Calculated values of volume per atom, density and formation energy follow for 11 crystals of space group Cmm2. Method: rev-vdW-DF2. Program: VASP 6.6.1. The column of mean atomic mass needs no calculation, only the formula.

| crystal | volume per atom (Å³) | density (g/cm³) | formation energy (eV/atom) | mean atomic mass (u) |
|---|---|---|---|---|
| CdSn5O6 | 17.3 | 6.40 | -1.36 | 67 |
| Zn3CdO4 | 11.0 | 7.00 | -1.15 | 47 |
| Mg5CdS6 | 20.4 | 2.90 | -1.11 | 36 |
| AlBN2 | 11.7 | 2.33 | -0.91 | 16 |
| ScBN2 | 13.3 | 2.62 | -0.65 | 21 |
| CdPb5S6 | 26.2 | 7.08 | -0.53 | 112 |
| CdSn5S6 | 24.9 | 4.99 | -0.43 | 75 |
| CdSn5Se6 | 27.5 | 5.94 | -0.33 | 98 |
| Ga7InN8 | 11.9 | 6.23 | -0.27 | 45 |
| Zr2V3W4Mo | 16.0 | 12.13 | 0.04 | 117 |
| AlBP2 | 20.3 | 2.04 | 0.14 | 25 |

On the whole, the mean atomic mass is higher where the density is higher. One exception: Zn3CdO4 has a higher density than CdSn5Se6, 7.00 g/cm³ against 5.94 g/cm³, but a lower mean atomic mass, 47 u against 98 u. Volume per atom explains it. For CdSn5Se6 it is 27.5 Å³, for Zn3CdO4 only 11.0 Å³. Since density is mean atomic mass divided by this volume, CdSn5Se6 ends up less dense even with its heavier atoms. A further exception is Ga7InN8 against CdSn5S6. Its density is higher, 6.23 g/cm³ to 4.99 g/cm³, but its mean atomic mass, 45 u, is lower than the 75 u of CdSn5S6. Why is CdSn5S6 less dense than Ga7InN8 when its atoms are heavier? They take up more room, at 24.9 Å³ per atom against 11.9 Å³. Density is mean atomic mass over volume per atom, and here the volume wins. At the top of the range in density stands Zr2V3W4Mo, with 12.13 g/cm³. At the bottom stands AlBP2, with 2.04 g/cm³.